Table of bulk modulus and volume per atom, crystals that contain indium

Below are 15 crystals that contain indium. For each, bulk modulus and volume per atom were calculated with PBEsol, using GPAW 26.7.0.

```
crystal     structure  bulk modulus (GPa)  volume per atom (Å³)
GaInSbAs         Pmm2                54.3                 28.40
GaInAg2Te4        I-4                47.6                 31.25
Lu3InP          Pm-3m                72.7                 25.47
GaInTl2Se4      I-42m                31.9                 26.14
InF3             R-3c                17.6                 14.96
AlInP2          P-4m2                77.2                 22.73
LiInAg2       Heusler                76.9                 17.20
Al2InAs2P       I-4m2                71.2                 23.64
InN         NiAs type               168.4                 12.86
TiInFeCo        F-43m               192.6                 13.33
AlIn2P3         I-4m2                74.0                 23.55
Na2GaIn         F-43m                28.0                 22.12
InB2Sb2As        Imm2                84.7                 20.56
YInN2          P4/mmm               164.2                 13.49
ScAl2InO6       P-3m1               204.2                 10.66
```

A larger volume per atom mostly goes with a lower bulk modulus. Lu3InP does not follow this. Its volume per atom is larger than that of InF3, 25.47 Å³ against 14.96 Å³. Yet its bulk modulus is higher: 72.7 GPa against 17.6 GPa. GaInSbAs and Na2GaIn form a further exception. GaInSbAs has the larger volume per atom (28.40 Å³, with 22.12 Å³ for Na2GaIn). Its bulk modulus is nevertheless higher (54.3 GPa, with 28.0 GPa for Na2GaIn). ScAl2InO6 has the highest bulk modulus in the table, 204.2 GPa. The lowest bulk modulus belongs to InF3, with 17.6 GPa.